# Calculated effective hole mass and band gap of crystals of three elements

We calculated the effective hole mass and band gap of 9 crystals of three elements with vdW-DF-cx, using VASP 6.6.1, and collected the results in the table below. Before these calculations, all structures were relaxed with r2SCAN.

| crystal | hole mass (mₑ) | band gap (eV) |
|---|---|---|
| AlGa5As6 (Cm) | 0.110 | 0.565 |
| Zn4HgTe5 (I-4) | 0.132 | 0.695 |
| Zn2TeSe (I-42d) | 0.216 | 1.094 |
| Be4HgTe5 (I-4) | 0.285 | 1.820 |
| Mg4HgTe5 (I-4) | 0.355 | 1.652 |
| Y2CdS4 (spinel) | 0.505 | 1.057 |
| ZnBeS2 (I-42d) | 0.595 | 3.107 |
| HfSi5N8 (Pm) | 1.184 | 2.950 |
| ScAl3O6 (Cm) | 3.600 | 4.130 |

Crystals with a larger effective hole mass tend to have a larger band gap as well, though not in every case. For Y2CdS4 against Be4HgTe5 it works the other way: the larger effective hole mass belongs to Y2CdS4 (0.505 mₑ against 0.285 mₑ), but the band gap of Y2CdS4 is smaller (1.057 eV against 1.820 eV). Among the 4 crystals that contain tellurium, the mean effective hole mass comes to 0.247 mₑ. The other crystals reach a mean of 1.199 mₑ. Of all the crystals listed, ScAl3O6 has the largest effective hole mass at 3.600 mₑ, while AlGa5As6 has the smallest at 0.110 mₑ.